## A survey of density of states near the Fermi level, maximum shift of a host atom and defect formation energy in rhenium vacancies

The table below lists the calculated density of states near the Fermi level, maximum shift of a host atom and defect formation energy of 6 rhenium vacancies, obtained with r2SCAN in the unnamed plane-wave code.

```
crystal  crystal structure                                      defect  DOS within 0.4 eV of the Fermi level (states/eV per atom)  max. shift of a host atom (Å)  defect formation energy (eV)
Re2C              P6_3/mmc                Re vacancy, cell of 23 atoms                                                       0.36                           0.12                           4.5
Re                     hcp                Re vacancy, cell of 47 atoms                                                       0.83                           0.05                           3.5
HfRe2             P6_3/mmc  Re vacancy (site 1 of 2), cell of 35 atoms                                                       0.78                           0.08                           3.5
TaRe                  Cmmm                Re vacancy, cell of 31 atoms                                                       0.49                           0.05                           3.4
ZrReSi               P-62m                Re vacancy, cell of 26 atoms                                                       0.35                           0.12                           2.4
Re7B3               P6_3mc  Re vacancy (site 1 of 3), cell of 39 atoms                                                       0.47                           0.14                           1.5
```

The maximum shift of a host atom and the density of states near the Fermi level tend to run counter to each other, with a larger maximum shift of a host atom generally accompanied by a lower density of states near the Fermi level. The Re vacancy in Re7B3 does not fit this tendency: its maximum shift of a host atom is larger than that of the Re vacancy in ZrReSi (0.14 Å against 0.12 Å), yet its density of states near the Fermi level is higher (0.47 states/eV per atom against 0.35 states/eV per atom).